Below are 9 sheets that contain indium with their mean nearest-neighbour distance and band gap. All values were calculated with PBEsol using the unnamed code.

```
crystal      mean nearest-neighbour distance (Å)  band gap (eV)
In2SnTe4                                  2.9542           0.00
ScInTe3                                   2.8649           0.15
Sc2In2Te5Se                               2.8085           0.23
InBiSe3                                   2.7810           1.09
ScInSe3                                   2.6563           1.25
InBiS3                                    2.6561           1.42
GaIn3S4                                   2.4417           1.86
Ga5InSe6                                  2.4635           1.94
ScInS3                                    2.5299           2.01
```

The band gap ranges from 0.00 eV for In2SnTe4 up to 2.01 eV for ScInS3. The mean nearest-neighbour distance and the band gap mostly move in opposite directions, so a larger mean nearest-neighbour distance usually means a smaller band gap. Compare ScInS3 with GaIn3S4. Although the mean nearest-neighbour distance of ScInS3 is larger (2.5299 Å against 2.4417 Å), its band gap is larger, at 2.01 eV against 1.86 eV. The mean band gap is 0.13 eV across the 3 crystals that contain tellurium, compared with 1.59 eV across the others.